## Calculated band gaps of crystals that contain sodium

The table below lists the band gaps of 10 crystals that contain sodium, as calculated with r2SCAN in GPAW 26.7.0. The mean atomic mass in the table is not a result of the calculations. It follows directly from the chemical formula.

| crystal | structure | mean atomic mass (u) | band gap (eV) |
|---|---|---|---|
| NaHO | P2_1/m | 13 | 3.77 |
| NaC | Immm | 18 | 3.78 |
| NaLi3Cl4 | Pm-3m | 23 | 6.77 |
| BaNa2S2 | P-3m1 | 49 | 3.52 |
| BaNaZrBiO6 | F-43m | 56 | 2.02 |
| K2NaSb | P6_3mc | 56 | 0.75 |
| NaZnSb | P4/nmm | 70 | 0.00 |
| CsNaHI | P4mm | 71 | 3.54 |
| NaBiS2 | I4_1/amd | 74 | 1.00 |
| NaCuHg | P-6m2 | 96 | 0.00 |

A larger band gap is generally accompanied by a lower mean atomic mass in this table. The tendency does not hold in every case. Compare CsNaHI and K2NaSb: the former has the larger band gap (3.54 eV against 0.75 eV), but its mean atomic mass is higher (71 u against 56 u). NaLi3Cl4 and NaHO provide another counterexample. With 6.77 eV against 3.77 eV, NaLi3Cl4 has the larger band gap of the two, but its mean atomic mass, 23 u, is higher than the value of 13 u for NaHO.